# Results for crystals that contain oxygen: effective electron mass and density

The effective electron mass and density shown here for 10 crystals that contain oxygen come from SCAN+rVV10 calculations run in VASP 6.6.1.

| crystal | electron mass (mₑ) | density (g/cm³) |
|---|---|---|
| KNbO3 (R3m) | 0.75 | 4.6 |
| AlGa2InO6 (Cm) | 0.27 | 5.8 |
| TaPb2BiO6 (Pmm2) | 0.55 | 9.1 |
| Ag2WO4 (spinel) | 0.59 | 7.7 |
| TaAgO3 (cubic perovskite) | 0.35 | 9.1 |
| PdO2 (CdI2 type) | 0.72 | 6.9 |
| SrCaSn2O6 (P4/mmm) | 0.23 | 5.8 |
| YAgO2 (R-3m) | 0.62 | 5.8 |
| SrPbO2 (Pmc2_1) | 0.33 | 7.8 |
| MgHfO3 (R-3) | 2.11 | 7.4 |

There is no clear link between density and effective electron mass among these crystals.